Using VASP, the change in volume per atom and distance to the site's neighbours of the 9 point defects in crystals that contain oxygen collected in this table were computed with TPSS.

<table>
<tr><th>crystal</th><th>crystal structure</th><th>defect</th><th>change in volume (%)</th><th>mean distance to neighbours (Å)</th></tr>
<tr><td>Al2SiO5</td><td>Pnnm</td><td>Sn-doped, cell of 32 atoms</td><td>7.3</td><td>2.115</td></tr>
<tr><td>SrCu2O2</td><td>I4_1/amd</td><td>12.5% N</td><td>0.7</td><td>1.822</td></tr>
<tr><td>CuBiTeO</td><td>P4/nmm</td><td>Pt-doped, cell of 32 atoms</td><td>0.5</td><td>2.754</td></tr>
<tr><td>Al2RuBiO6</td><td>R3</td><td>12.5% Mn</td><td>0.4</td><td>1.974</td></tr>
<tr><td>Ba2ZrPbO6</td><td>Fm-3m</td><td>Rb-doped, cell of 40 atoms</td><td>0.3</td><td>3.102</td></tr>
<tr><td>PtRu3O8</td><td>Cmmm</td><td>12.5% N</td><td>0.2</td><td>1.926</td></tr>
<tr><td>IrRu3O8</td><td>Pmmm</td><td>12.5% N</td><td>0.0</td><td>1.938</td></tr>
<tr><td>SrTiO3</td><td>cubic perovskite</td><td>Bi-doped, cell of 40 atoms</td><td>0.0</td><td>2.732</td></tr>
<tr><td>AgO</td><td>P4_2/mmc</td><td>25% Li</td><td>-9.3</td><td>2.037</td></tr>
</table>

Across the table, the change in volume per atom ranges from -9.3 % for AgO with 25% Li to 7.3 % for Sn-doped Al2SiO5. Within this set, the distance to the site's neighbours does not follow the change in volume per atom in any obvious way.